# Computed formation energy and mean nearest-neighbour distance for a set of crystals that contain silicon

This table contains calculated formation energy and mean nearest-neighbour distance for 10 crystals that contain silicon. Method: PET-MAD-S 1.6. Code: UPET.

| crystal | structure | formation energy (eV/atom) | mean nearest-neighbour distance (Å) |
|---|---|---|---|
| HgSiBi2 | P3m1 | 0.3420 | 2.74 |
| ZrTiNb2Si4 | Pmmn | -0.4148 | 2.60 |
| Si4GeC5 | Imm2 | -0.2019 | 1.89 |
| Si14GePb | P-42m | 0.0882 | 2.39 |
| SiPbAs2 | I-42d | 0.0075 | 2.52 |
| ZrSi3Ge4 | Pm | 0.0532 | 2.45 |
| Si4GeSn | P3m1 | 0.1034 | 2.41 |
| Si3Ge2PbC2 | Cm | 0.3444 | 2.11 |
| Si7Ge3Sn3C | Cm | 0.1960 | 2.29 |
| Hf2Nb3SiCN3 | Imm2 | -0.9998 | 2.23 |

No clear relation between formation energy and mean nearest-neighbour distance appears in this table. Pair with matching formation energy but differing mean nearest-neighbour distance: HgSiBi2 (0.3420 eV/atom, 2.74 Å) and Si3Ge2PbC2 (0.3444 eV/atom, 2.11 Å).